**Calculated band gap and mean nearest-neighbour distance of crystals that contain gallium**

The table below lists the band gap and mean nearest-neighbour distance of 11 crystals that contain gallium. All values were calculated with LDA in VASP 6.6.1. Calculations like these are not able to show that every one of these crystals can be made. A number of them exist only on paper.

```
crystal             band gap (eV)  mean nearest-neighbour distance (Å)
Ga5Sb2As2P (R3m)            0.000                                 2.45
ZrGaIr4 (F-43m)             0.000                                 2.71
Al3Ga5Sb5N3 (P3m1)          0.000                                 2.25
TaGa3 (I4/mmm)              0.000                                 2.65
Lu2AlGaO6 (R3)              3.868                                 1.97
Al3Ga3Sb5As (P3m1)          0.000                                 2.59
AlGaIn2As4 (R3m)            0.000                                 2.49
GaIn3N4 (P6_3mc)            0.216                                 2.01
Ga4SbAs2P (R3m)             0.000                                 2.42
GaCdCu (Pmmm)               0.000                                 2.53
GaCo (CsCl type)            0.000                                 2.44
```

The smallest mean nearest-neighbour distance in this set, 1.97 Å, belongs to Lu2AlGaO6, and the largest mean nearest-neighbour distance, 2.71 Å, belongs to ZrGaIr4. It can be seen that mean nearest-neighbour distance and band gap mostly run in opposite directions: the crystals with a larger mean nearest-neighbour distance usually have a smaller band gap.